Crystals of space group I-4: density, formation energy and mean nearest-neighbour distance

For 13 crystals of space group I-4, I ran PET-OMAD-S calculations in UPET and collected the density, formation energy and mean nearest-neighbour distance in the table below. The mean atomic mass is not a calculated result. It follows directly from the chemical formula.

| crystal | density (g/cm³) | formation energy (eV/atom) | mean nearest-neighbour distance (Å) | mean atomic mass (u) |
|---|---|---|---|---|
| NaLi3H8N4 | 1.263 | -0.5353 | 1.315 | 7 |
| KLi3H8N4 | 1.243 | -0.5286 | 1.336 | 8 |
| HfSi5N8 | 4.866 | -1.1445 | 1.758 | 31 |
| Cd2SiGeP4 | 4.336 | -0.1523 | 2.336 | 56 |
| Li2AlInSe4 | 4.025 | -0.9472 | 2.455 | 59 |
| LaLuNb2S8 | 4.629 | -1.1738 | 2.380 | 63 |
| AlIn4SbP4 | 4.722 | -0.2230 | 2.489 | 73 |
| ZnHgSnS4 | 5.126 | -0.4327 | 2.372 | 73 |
| LiIn2AgSe4 | 5.164 | -0.6027 | 2.557 | 83 |
| MoSnSe4 | 4.915 | -0.1484 | 2.403 | 88 |
| AlInCu2Te4 | 5.708 | -0.2433 | 2.599 | 97 |
| HfSnSe4 | 5.557 | -0.5684 | 2.521 | 102 |
| Hg2GeSe4 | 7.215 | -0.2408 | 2.469 | 113 |

Hg2GeSe4 has the highest density in the table at 7.215 g/cm³, and KLi3H8N4 the lowest density at 1.243 g/cm³. There is a tendency for the mean atomic mass to be higher where the density is higher. Compare HfSi5N8 with Li2AlInSe4: at 4.866 g/cm³ against 4.025 g/cm³, the density of HfSi5N8 is higher, while its mean atomic mass of 31 u is lower than the 59 u of Li2AlInSe4. Density is mean atomic mass divided by volume per atom. For Li2AlInSe4 the mean atomic mass is higher than for HfSi5N8, but the volume per atom is 24.32 Å³ against 10.51 Å³, and that is enough to make Li2AlInSe4 the less dense crystal. Compare HfSi5N8 and MoSnSe4: almost equal in density (4.866 g/cm³ vs. 4.915 g/cm³), yet the mean atomic mass differs clearly (31 u vs. 88 u).